Here we give the gap between filled and empty levels, change in volume per atom and distance to the site's neighbours for 6 sodium-doped crystals that contain fluorine. These are calculated values, obtained with PBEsol in VASP.

| crystal | crystal structure | defect | gap between filled and empty levels (eV) | change in volume (%) | mean distance to neighbours (Å) |
|---|---|---|---|---|---|
| Mg3CdF8 | Cmcm | Na-doped, cell of 24 atoms | 0.000 | 3.29 | 2.21 |
| KZnF3 | cubic perovskite | Na-doped, cell of 40 atoms | 3.571 | -0.61 | 2.83 |
| SrF2 | fluorite | Na-doped, cell of 24 atoms | 0.000 | -0.52 | 2.52 |
| Li2ZnCdF6 | R3 | Na-doped, cell of 40 atoms | 3.743 | 2.94 | 2.15 |
| Rb2KAlF6 | Fm-3m | Na-doped, cell of 40 atoms | 6.644 | -2.75 | 2.42 |
| KLaF4 | Pmn2_1 | Na-doped, cell of 24 atoms | 6.595 | -2.65 | 2.37 |

Among the crystals that contain potassium, 3 in number, the mean gap between filled and empty levels is 5.603 eV, against 1.248 eV among the others. Sorting the table by change in volume per atom shows the gap between filled and empty levels mostly decreasing as the change in volume per atom increases. The rule does not hold for every pair. Although Na-doped Li2ZnCdF6 has the larger change in volume per atom (2.94 %, compared with -0.61 % for Na-doped KZnF3), its gap between filled and empty levels of 3.743 eV is larger than the 3.571 eV of Na-doped KZnF3.